The table lists the calculated work function and surface energy of 12 films that contain cadmium, obtained with PBEsol in GPAW.

| crystal | crystal structure | film | work function (eV) | surface energy (J/m²) |
|---|---|---|---|---|
| Hf4CdPt(100) | C2/m | 11.3 Å | 4.25 | 2.74 |
| ZnCdPt2(110) | P4/mmm | 8.2 Å | 4.64 | 1.63 |
| Cd2NF(11-20) | R-3m | 5.2 Å | 4.70 | 1.07 |
| SrGa2CdPd(110) | P4/nmm | 6.6 Å | 3.62 | 0.97 |
| Li2CdAg(110) | F-43m | 11.4 Å | 3.78 | 0.82 |
| Cd2P3I(001) | C2/c | 14.7 Å | 4.95 | 0.75 |
| Li2CdGe(110) | Heusler | 6.7 Å | 3.97 | 0.74 |
| CaCd3(111) | Cu3Au type | 5.3 Å | 3.63 | 0.63 |
| CdAuSn2(10-10) | P-3m1 | 15.6 Å | 4.20 | 0.60 |
| Cd3Au(111) | Cu3Au type | 9.8 Å | 4.46 | 0.56 |
| CdSnSb2(11-20) | P3m1 | 6.9 Å | 4.89 | 0.38 |
| CdSnS2(110) | P4/mmm | 8.4 Å | 4.01 | 0.32 |

The work function ranges from 3.62 eV for SrGa2CdPd(110) to 4.95 eV for Cd2P3I(001). For these crystals, surface energy and work function are not clearly related.